Each of the 12 point defects in crystals that contain oxygen in the table has its outward shift of the neighbours and defect formation energy from a calculation with PBE, run in VASP.

| crystal | crystal structure | defect | mean outward shift of neighbours (Å) | defect formation energy (eV) |
|---|---|---|---|---|
| MgZn4CdO6 | P3m1 | Zn vacancy (site 2 of 4), cell of 35 atoms | 0.36 | 5.223 |
| BaTiO3 | R3m | Ti vacancy, +1.2% biaxial strain in the (0001) plane, cell of 34 atoms | 0.35 | 13.520 |
| ZnGaTlO4 | R3m | O vacancy (next to 1 Ga), cell of 27 atoms | 0.26 | 2.376 |
| LaGa2BiO6 | R3 | Ga vacancy (site 1 of 2), cell of 29 atoms | 0.19 | 6.413 |
| BaSrTi2O6 | P4/mmm | O vacancy (site 1 of 3), cell of 29 atoms | 0.16 | 5.047 |
| LiAlAs2O7 | C2 | O vacancy (next to 1 Al, 1 As and 1 Li), cell of 32 atoms | 0.15 | 2.096 |
| Mg4SiSnO8 | P2/m | Si-on-Mg antisite (6-fold site), cell of 28 atoms | 0.06 | 4.994 |
| ZnCdO2 | Cm | O vacancy (site 4 of 6), cell of 35 atoms | -0.05 | 2.841 |
| GeO2 | P4_2/mnm | O vacancy, −2% biaxial strain in the (001) plane, cell of 23 atoms | -0.06 | 2.039 |
| NaLiO | P6_3/mmc | Na vacancy, cell of 23 atoms | -0.09 | 2.239 |
| NbO2 | – | O vacancy, sheet, cell of 35 atoms | -0.13 | -0.659 |
| Si2GeO6 | C2 | O vacancy (site 2 of 3), cell of 35 atoms | -0.28 | 4.024 |

The highest defect formation energy belongs to the Ti vacancy in BaTiO3 (13.520 eV), the lowest defect formation energy to the O vacancy in NbO2 (-0.659 eV). There is a tendency for the outward shift of the neighbours to be larger in crystals whose defect formation energy is higher. Compare the O vacancy in Si2GeO6 with the O vacancy in LiAlAs2O7: a higher defect formation energy for the O vacancy in Si2GeO6 (4.024 eV against 2.096 eV) comes with a smaller outward shift of the neighbours (-0.28 Å against 0.15 Å). The energies below are for neutral defects, measured against the pure elements as the source and sink of atoms.